### Volume per atom, net spin moment per atom and density for a set of crystals of space group P3m1

For 9 crystals of space group P3m1, the table gives the volume per atom, net spin moment per atom and density. These are calculated values, obtained with PBE in VASP. The mean atomic mass in the table is taken from the formula, not from the calculations.

```
crystal     mean atomic mass (u)  volume per atom (Å³)  net moment per atom (μB)  density (g/cm³)
NbCrW3N5                   76.65                10.105                       0.1            12.59
Mg2CdCo3O6                 36.15                10.192                       0.8             5.89
Co8RhRu                    67.54                11.603                       1.3             9.67
Co8RhIr                    76.66                11.800                       1.4            10.79
Co3Ru3WMo                  94.97                13.052                       0.1            12.08
V3Co2NiSi3                 45.96                13.569                       0.1             5.62
NdYO3                      56.23                14.555                       0.6             6.42
BaSrMnSnO6                 49.46                15.286                       0.3             5.37
InCoAu2Bi                 155.33                22.428                       0.4            11.50
```

At 12.59 g/cm³, NbCrW3N5 tops the table in density, while BaSrMnSnO6 sits at the bottom with 5.37 g/cm³. By and large, the density and the mean atomic mass rise together here: where the density is higher, the mean atomic mass is usually higher too.

There are exceptions, NbCrW3N5 among them. Its density (12.59 g/cm³) is higher than that of InCoAu2Bi (11.50 g/cm³), while its mean atomic mass (76.65 u) is lower than that of InCoAu2Bi (155.33 u). The volume per atom of InCoAu2Bi is 22.428 Å³, that of NbCrW3N5 only 10.105 Å³. This is why InCoAu2Bi ends up less dense although its atoms are heavier, since density is mass per atom over volume per atom. Mg2CdCo3O6 is another exception. Its density is higher than that of BaSrMnSnO6 (5.89 g/cm³ against 5.37 g/cm³), yet its mean atomic mass, at 36.15 u, is lower than the 49.46 u of BaSrMnSnO6. For BaSrMnSnO6 against Mg2CdCo3O6, the heavier atoms are outweighed by the larger volume per atom: 15.286 Å³ for BaSrMnSnO6 and 10.192 Å³ for Mg2CdCo3O6. Since density is mean atomic mass divided by volume per atom, BaSrMnSnO6 is the less dense crystal.